**Calculated volume per atom, formation energy and density of crystals of space group P3m1**

For 7 crystals of space group P3m1, the table gives the volume per atom, formation energy and density as calculated with PBEsol in Quantum ESPRESSO. Unlike the other columns, the mean atomic mass is fixed by the chemical formula.

| crystal | volume per atom (Å³) | mean atomic mass (u) | formation energy (eV/atom) | density (g/cm³) |
|---|---|---|---|---|
| Ga5InSbAs5 | 24.6 | 79.98 | -0.2394 | 5.41 |
| Ga2In4As3P3 | 25.0 | 76.37 | -0.2191 | 5.08 |
| LaFeO3 | 13.2 | 48.55 | -2.1263 | 6.11 |
| ZrHfSO | 14.3 | 79.44 | -1.9883 | 9.21 |
| Cd3Hg3Te4Se2 | 32.5 | 133.95 | -0.2835 | 6.85 |
| CoNiRuSi6 | 13.4 | 43.02 | -0.4598 | 5.35 |
| Pd5Pt3Si4 | 14.9 | 102.47 | -0.6465 | 11.44 |

In most cases, a crystal whose formation energy is higher also has a larger volume per atom. Compare Ga5InSbAs5 with Cd3Hg3Te4Se2: the formation energy is -0.2394 eV/atom and -0.2835 eV/atom, so Ga5InSbAs5 has the higher formation energy. The volume per atom of Ga5InSbAs5 (24.6 Å³) is nevertheless smaller than that of Cd3Hg3Te4Se2 (32.5 Å³). In the table, Cd3Hg3Te4Se2 has the largest volume per atom, at 32.5 Å³, and LaFeO3 has the smallest volume per atom, at 13.2 Å³.